**Mean nearest-neighbour distance and formation energy of crystals that contain scandium**

For 15 crystals that contain scandium we calculated the mean nearest-neighbour distance and formation energy with PET-OMAD-S, using UPET, and the results are collected in the table below. The mean atomic mass is not a result of the calculations but follows directly from the formula.

| crystal | structure | mean nearest-neighbour distance (Å) | formation energy (eV/atom) | mean atomic mass (u) |
|---|---|---|---|---|
| Sc2B3N5 | R3m | 1.679 | -0.88 | 19.2 |
| YScAl2N4 | Pmm2 | 2.098 | -1.50 | 30.5 |
| YSc2AlN4 | P1 | 2.144 | -1.70 | 32.7 |
| Sc3Ga2N5 | C2/m | 2.146 | -1.29 | 34.4 |
| ScGa3N4 | Pm-3m | 2.153 | -0.59 | 38.8 |
| YSc4InN6 | Pm | 2.231 | -1.65 | 39.0 |
| LaSc3N4 | Pm-3m | 2.360 | -1.53 | 41.2 |
| Y2ScGaN4 | P4mm | 2.153 | -1.40 | 43.6 |
| ScGaInN3 | Imm2 | 2.160 | -0.64 | 45.3 |
| LaSc3InN5 | Imm2 | 2.239 | -1.35 | 45.9 |
| LuMg3Sc2 | P-3m1 | 3.099 | -0.01 | 56.3 |
| ScAl2InAs4 | P4/mmm | 2.694 | -0.40 | 64.2 |
| Cs2ScTlCl6 | P4/mmm | 2.790 | -1.78 | 72.8 |
| Sc3AgIr2 | P-3m1 | 2.788 | -0.78 | 104.5 |
| ScNbSiGeTe8 | Cm | 2.714 | -0.38 | 104.9 |

The mean atomic mass and the mean nearest-neighbour distance broadly rise together: a higher mean atomic mass usually comes with a larger mean nearest-neighbour distance. ScNbSiGeTe8 and LuMg3Sc2 go against this tendency: with a mean atomic mass of 104.9 u, ScNbSiGeTe8 exceeds LuMg3Sc2 (56.3 u) in this respect, yet its mean nearest-neighbour distance, 2.714 Å, is smaller than that of LuMg3Sc2, 3.099 Å. The comparison of Y2ScGaN4 and YSc4InN6 does not fit the tendency either, since Y2ScGaN4 has the higher mean atomic mass, 43.6 u against 39.0 u, while its mean nearest-neighbour distance is smaller, 2.153 Å against 2.231 Å for YSc4InN6. Across the table, the mean nearest-neighbour distance ranges from 1.679 Å for Sc2B3N5 to 3.099 Å for LuMg3Sc2.